## Results for films that contain tin: surface energy and mean nearest-neighbour distance

We calculated the surface energy and mean nearest-neighbour distance of 21 films that contain tin with PET-MAD-S 1.6, using UPET 0.3.1, and collected the results in this table.

| crystal | crystal structure | film | surface energy (J/m²) | mean nearest-neighbour distance (Å) |
|---|---|---|---|---|
| Cs2SnI6(111) | Fm-3m | 6.7 Å | 0.073 | 3.12 |
| SnPb4Te5(11-20) | R-3m | 6.8 Å | 0.504 | 3.03 |
| Li2Sn5(100) | P4/mbm | 5.1 Å | 0.421 | 2.90 |
| Sn2Te5(010) | C2/m | 10.7 Å | 0.310 | 2.85 |
| Mg6SiSn2(001) | Immm | 14.0 Å | 0.759 | 2.80 |
| AuPdSn8(010) | C222 | 5.8 Å | 0.338 | 2.77 |
| Sn4As3(10-11) | R-3m | 10.6 Å | 0.549 | 2.74 |
| CdSnTeSe(11-20) | R3m | 6.4 Å | 0.175 | 2.73 |
| CuAgPdSn(100) | Pmn2_1 | 9.0 Å | 0.958 | 2.72 |
| PdSn(100) | Pnma | 9.1 Å | 1.251 | 2.67 |
| InCu2Au2Sn(100) | I4mm | 8.0 Å | 0.897 | 2.65 |
| CuAuSn2(11-20) | P-3m1 | 4.3 Å | 0.763 | 2.60 |
| ZnCuSn(110) | Fmmm | 6.8 Å | 0.831 | 2.56 |
| SnS2(001) | Fd-3m | 10.5 Å | 0.416 | 2.52 |
| Pt2SiSn(100) | Pmn2_1 | 3.6 Å | 0.968 | 2.45 |
| BeAg2SnS4(100) | I-4 | 14.1 Å | 0.779 | 2.23 |
| Sr2TiSnO6(100) | I4/m | 8.5 Å | 1.290 | 2.04 |
| SnO2(0001) | P3_121 | 10.4 Å | 0.650 | 1.94 |
| Si3SnC4(11-20) | P3m1 | 6.4 Å | 2.141 | 1.84 |
| SnC(11-20) | R-3m | 5.3 Å | 0.599 | 1.80 |
| SnSiO4(110) | I4_1/amd | 9.3 Å | 1.258 | 1.71 |

The surface energy and the mean nearest-neighbour distance mostly move in opposite directions, so a higher surface energy usually means a smaller mean nearest-neighbour distance. PdSn(100) doesn't follow this tendency: its surface energy is higher than that of SnC(11-20) (1.251 J/m² against 0.599 J/m²), yet its mean nearest-neighbour distance is larger (2.67 Å against 1.80 Å). Among these, Cs2SnI6(111) has the largest mean nearest-neighbour distance (3.12 Å) and SnSiO4(110) has the smallest mean nearest-neighbour distance (1.71 Å).